Computed distance to the site's neighbours and change in volume per atom for point defects in crystals that contain indium

Calculations with PBE in ABINIT 10.8.3 have now been completed for 13 point defects in crystals that contain indium, and the table presents the resulting distance to the site's neighbours and change in volume per atom.

| crystal | crystal structure | defect | mean distance to neighbours (Å) | change in volume (%) |
|---|---|---|---|---|
| In4SbP2N | Pmm2 | 25% Sn | 2.315 | 1.2 |
| Ga2InCuO4 | P-6m2 | 25% As | 2.791 | 21.0 |
| InHg | R-3m | 25% Zn | 3.066 | -4.6 |
| GaInSbP | P3m1 | 25% Si, −2.4% biaxial strain in the (0001) plane | 2.507 | 1.2 |
| GaInAs2 | P-4m2 | 25% Ge, +1.5% biaxial strain in the (001) plane | 2.575 | 1.0 |
| Al2GaInN4 | R3m | Sn-doped, cell of 32 atoms | 2.106 | 0.5 |
| AlInP2 | P3m1 | Pb-doped, cell of 36 atoms | 2.736 | 2.4 |
| GaIn3P4 | Amm2 | 25% Se | 2.698 | 7.6 |
| In4SbAsP2 | R3m | 25% Sn | 2.719 | 2.7 |
| Ga2InN3 | P6_3mc | 16.7% C | 2.054 | 1.6 |
| In2SbP | P-4m2 | 25% Sn | 2.775 | 2.1 |
| GaInCu2O4 | P-3m1 | 25% Cl | 2.121 | 15.7 |
| InAlN2 | P3m1 | Hg-doped, cell of 36 atoms | 2.347 | 2.6 |

No clear relation between distance to the site's neighbours and change in volume per atom is apparent in this table. Taking separately the 4 crystals that contain nitrogen, one obtains a mean distance to the site's neighbours of 2.205 Å. The other crystals give a mean of 2.665 Å. Although the distance to the site's neighbours of Ga2InCuO4 with 25% As (2.791 Å) is close to that of In2SbP with 25% Sn (2.775 Å), their changes in volume per atom differ markedly, at 21.0 % and 2.1 %. Of the crystals in the table, InHg with 25% Zn has the largest distance to the site's neighbours, at 3.066 Å, and Ga2InN3 with 16.7% C the smallest, at 2.054 Å.